**Calculated net spin moments per atom of crystals that contain nickel**

The values in this table are calculated net spin moments per atom for 16 crystals that contain nickel, obtained with r2SCAN as implemented in VASP 6.6.1. The crystal structures were relaxed beforehand with PBE+U. The column of mean atomic mass is derived from the formula alone and involves no calculation.

\begin{tabular}{lrrr}
\hline
crystal & structure & mean atomic mass (u) & net moment per atom (μB) \\
\hline
Li2Mn3NiO8 & R-3m & 26.1 & 0.000 \\
CsFeNiF6 & Imma & 40.2 & 0.000 \\
NaNiAs3O9 & P-6c2 & 32.2 & 0.000 \\
K4Cr2NiO6 & C2/m & 31.9 & 0.000 \\
La3NiSnO8 & Cmcm & 55.5 & 0.077 \\
Rb2NiSn2O6 & C222\_1 & 51.2 & 0.182 \\
NiCu6O4 & P2\_12\_12 & 45.8 & 0.182 \\
VNi2SbO6 & R3 & 38.6 & 0.200 \\
RbNa2NiF5 & P4/mbm & 31.7 & 0.222 \\
Li2Ni3MoO8 & P6\_3mc & 29.6 & 0.286 \\
Rb4CaNi3F12 & R-3m & 39.3 & 0.300 \\
MnZn3Ni4O8 & C2/m & 38.4 & 0.313 \\
CsNi2F6 & Fd-3m & 40.5 & 0.333 \\
MnAlNiO4 & Imma & 29.2 & 0.857 \\
MnNi5O8 & F-43m & 34.0 & 0.928 \\
Mn3Ni2O7 & Cmcm & 32.8 & 1.313 \\
\hline
\end{tabular}

Sorting the crystals by net spin moment per atom reveals no clear pattern in the mean atomic mass. The mean net spin moment per atom is 0.682 μB for the 5 crystals that contain manganese and 0.162 μB for the others.